This table holds density of states near the Fermi level and change in volume per atom for 9 lithium-doped crystals. The values come from r2SCAN calculations in the unnamed plane-wave code.

| crystal | crystal structure | defect | DOS within 0.4 eV of the Fermi level (states/eV per atom) | change in volume (%) |
|---|---|---|---|---|
| Mg3Sc2Ru | P4/mmm | Li-doped, cell of 54 atoms | 0.4 | -0.03 |
| Mg2Sc6O | Fm-3m | Li-doped, cell of 36 atoms | 1.0 | -0.31 |
| Al4NiPt3 | R3 | Li-doped, cell of 32 atoms | 0.1 | 0.84 |
| In | I4/mmm | Li-doped, cell of 32 atoms | 0.4 | -1.26 |
| Ru | hcp | Li-doped, cell of 36 atoms | 0.8 | -0.22 |
| MoN | P6_3mc | Li-doped, cell of 32 atoms | 0.4 | -0.93 |
| TiN | rock salt | Li-doped, cell of 32 atoms | 0.4 | -0.74 |
| MnFe2NiB2 | Fmm2 | Li-doped, cell of 36 atoms | 0.5 | 0.08 |
| MgCu2O3 | Pmmn | Li-doped, cell of 48 atoms | 0.3 | -0.78 |

Change in volume per atom and density of states near the Fermi level show no clear relation in this table. The density of states near the Fermi level ranges from 0.1 states/eV per atom for Li-doped Al4NiPt3 to 1.0 states/eV per atom for Li-doped Mg2Sc6O.